**Crystals that contain tin: computed density and volume per atom**

We calculated the density and volume per atom of 11 crystals that contain tin. The method was SevenNet-0+D3(BJ), and the program was SevenNet 0.13.0. The results are in the table. The mean atomic mass in the table followed directly from each formula.

```
crystal	structure	density (g/cm³)	volume per atom (Å³)	mean atomic mass (u)
Si3SnO8	P2/m	5.10	9.0	27.6
GeSnO4	Cmmm	6.44	11.0	42.6
HfSi2GeSn2N8	Cm	7.05	11.1	46.9
Hf2SiSnO8	Immm	7.75	11.3	52.6
CdSiGeSnO7	P1	5.27	12.7	40.3
Si3SnO8	C2	3.13	14.6	27.6
K8Si3SnO12	Pm	3.28	14.9	29.5
Ti2SnO6	C222	2.72	21.1	34.5
SnS2	R-3m	4.47	22.6	60.9
SnO2	R32	3.19	26.2	50.2
CsRbSn2Cl6	P4/mmm	3.27	34.0	66.8
```

CsRbSn2Cl6 had the largest volume per atom in the table, 34.0 Å³. Si3SnO8 (P2/m) had the smallest, 9.0 Å³. We saw a tendency in the table. Where the density was higher, the volume per atom was mostly smaller. Hf2SiSnO8 went against this. Its density was higher than that of Si3SnO8 (P2/m) (7.75 g/cm³ against 5.10 g/cm³). Yet its volume per atom was larger: 11.3 Å³ against 9.0 Å³. Hf2SiSnO8 was denser than Si3SnO8 (P2/m). This held even though Hf2SiSnO8 had the larger volume per atom. Its atoms weighed more on average: 52.6 u compared with 27.6 u. With density equal to mean atomic mass over volume per atom, that was enough. The 6 crystals that contain silicon had a mean volume per atom of 12.3 Å³. The others averaged 23.0 Å³.

These calculations did not show whether every crystal here can be made. Some exist only on paper.